Distance to the site's neighbours, change in volume per atom and substitution energy for a set of point defects in crystals that contain gallium

For 12 point defects in crystals that contain gallium we computed the distance to the site's neighbours, change in volume per atom and substitution energy at the PBE+D3(BJ) level in VASP. The results are given in the following table.

| crystal | crystal structure | defect | mean distance to neighbours (Å) | change in volume (%) | substitution energy (eV) |
|---|---|---|---|---|---|
| GaIn3Se4 | P3m1 | Cl-doped, cell of 32 atoms | 2.7411 | -0.09 | 0.233 |
| GaIn3Se3S | P3m1 | Cd-doped, +3% biaxial strain in the (0001) plane, cell of 32 atoms | 2.6769 | -0.86 | 0.790 |
| Ga2TeSe | P-6m2 | Br-doped, cell of 32 atoms | 2.6724 | -0.66 | -0.146 |
| Ga4Te2SeS | P3m1 | Sb-doped, cell of 32 atoms | 2.6287 | 1.35 | 1.494 |
| GaInSe2 | P-6m2 | Al-doped, cell of 32 atoms | 2.4723 | 0.11 | -0.230 |
| GaInTeSe | P-6m2 | As-doped, cell of 32 atoms | 2.4498 | -1.79 | 0.791 |
| Ga3InSe3S | P3m1 | As-doped, cell of 32 atoms | 2.4208 | -1.27 | 1.395 |
| GaInTe2 | P-6m2 | P-doped, cell of 32 atoms | 2.3978 | -2.90 | 0.737 |
| GaInS2 | P6_3mc | Zn-doped, cell of 32 atoms | 2.3675 | -1.78 | 0.675 |
| GaSe | R3m | S-doped, cell of 28 atoms | 2.3616 | -0.85 | -0.299 |
| Ga4TeSe2S | P3m1 | N-doped, cell of 32 atoms | 1.9642 | -3.62 | 2.391 |
| Al2GaB3P3N3 | P-62m | Si-doped, cell of 36 atoms | 1.7017 | -3.69 | -0.180 |

Of all the crystals listed, Sb-doped Ga4Te2SeS has the largest change in volume per atom at 1.35 %, while Si-doped Al2GaB3P3N3 has the smallest at -3.69 %. Broadly speaking, the crystals whose distance to the site's neighbours is larger are also the ones whose change in volume per atom is larger. One exception is As-doped GaInTeSe compared with S-doped GaSe: As-doped GaInTeSe has the larger distance to the site's neighbours of the two (2.4498 Å against 2.3616 Å), yet its change in volume per atom is smaller (-1.79 % against -0.85 %). With distances to the site's neighbours of 2.3978 Å and 2.3616 Å, P-doped GaInTe2 and S-doped GaSe are almost level, but the change in volume per atom separates them clearly: -2.90 % against -0.85 %. The defects are neutral, and their energies are for atoms exchanged with the pure elements.